**Substitution energy, maximum atomic spin moment and maximum gap near the Fermi level of point defects in crystals that contain lithium**

For 8 point defects in crystals that contain lithium, substitution energy, maximum atomic spin moment and maximum gap near the Fermi level as calculated with r2SCAN using the unnamed plane-wave code.

```json
[
  {"crystal": "NaLi4F5", "crystal structure": "I4/mmm", "defect": "Cd-doped, cell of 50 atoms", "substitution energy (eV)": 5.739, "max. spin moment of an atom (μB)": 0.14, "max. gap near the Fermi level (eV)": 5.5},
  {"crystal": "Li2O", "crystal structure": "antifluorite", "defect": "H-doped, cell of 48 atoms", "substitution energy (eV)": 8.049, "max. spin moment of an atom (μB)": 0.03, "max. gap near the Fermi level (eV)": 5.5},
  {"crystal": "Li7TaO6", "crystal structure": "R3", "defect": "Zn-doped, cell of 28 atoms", "substitution energy (eV)": 3.994, "max. spin moment of an atom (μB)": 0.11, "max. gap near the Fermi level (eV)": 3.1},
  {"crystal": "LiNbO3", "crystal structure": "R3c", "defect": "In-doped, cell of 40 atoms", "substitution energy (eV)": 4.354, "max. spin moment of an atom (μB)": 0.52, "max. gap near the Fermi level (eV)": 3.1},
  {"crystal": "LiAl10CuO16", "crystal structure": "P2/m", "defect": "Zn-doped, cell of 28 atoms", "substitution energy (eV)": 2.977, "max. spin moment of an atom (μB)": 0.69, "max. gap near the Fermi level (eV)": 2.6},
  {"crystal": "Li2MnO3", "crystal structure": "C2/m", "defect": "F-doped, cell of 36 atoms", "substitution energy (eV)": -0.696, "max. spin moment of an atom (μB)": 3.16, "max. gap near the Fermi level (eV)": 1.1},
  {"crystal": "LiO", "crystal structure": "P6_3/mmc", "defect": "Fe-doped, cell of 72 atoms", "substitution energy (eV)": 3.017, "max. spin moment of an atom (μB)": 3.38, "max. gap near the Fermi level (eV)": 0.9},
  {"crystal": "LiLa2FeO6", "crystal structure": "R-3", "defect": "Ru-doped, cell of 40 atoms", "substitution energy (eV)": 0.811, "max. spin moment of an atom (μB)": 2.47, "max. gap near the Fermi level (eV)": 0.9}
]
```

Maximum atomic spin moment tends to fall as maximum gap near the Fermi level rises in this table. For Cd-doped NaLi4F5 the maximum gap near the Fermi level is larger than for Zn-doped Li7TaO6 (5.5 eV, 3.1 eV), but the maximum atomic spin moment is larger (0.14 μB, 0.11 μB). Neutral defects only, with energies taken relative to the pure elements as the source and sink of atoms.